### Results for crystals of space group Pm: maximum zone-centre phonon frequency without LO shift and mean nearest-neighbour distance

I computed the maximum zone-centre phonon frequency without LO shift and mean nearest-neighbour distance for 11 crystals of space group Pm with SevenNet-l3i5, using SevenNet, and collect the results in the following table.

| crystal | max. phonon at Γ, no LO shift (cm⁻¹) | mean nearest-neighbour distance (Å) |
|---|---|---|
| Si5SnPbC5 | 933.8 | 1.96 |
| AlGa2BN4 | 866.0 | 1.76 |
| Sr2TeSeO6 | 751.4 | 1.98 |
| Si3Sn | 443.8 | 2.43 |
| CoPt3Si4 | 402.0 | 2.37 |
| Co2Ir2Si3Ge | 400.3 | 2.36 |
| CoPd2PtSi4 | 392.3 | 2.37 |
| Cd3Ni4Si3 | 390.4 | 2.41 |
| Pt3IrSi4 | 383.1 | 2.42 |
| TiCo3Ru3Mo | 264.5 | 2.55 |
| Ni3PtGe4 | 256.1 | 2.40 |

- Crystals with a higher maximum zone-centre phonon frequency without LO shift mostly have a smaller mean nearest-neighbour distance.
- One counterexample is Si3Sn compared with CoPd2PtSi4. Its maximum zone-centre phonon frequency without LO shift is higher (443.8 cm⁻¹ versus 392.3 cm⁻¹), while its mean nearest-neighbour distance is larger (2.43 Å versus 2.37 Å).
- A further exception is Pt3IrSi4 against Ni3PtGe4: Pt3IrSi4 has the higher maximum zone-centre phonon frequency without LO shift (383.1 cm⁻¹ versus 256.1 cm⁻¹), but its mean nearest-neighbour distance is larger, at 2.42 Å compared with 2.40 Å.
- In this table Si5SnPbC5 has the highest maximum zone-centre phonon frequency without LO shift, 933.8 cm⁻¹, and Ni3PtGe4 the lowest, 256.1 cm⁻¹.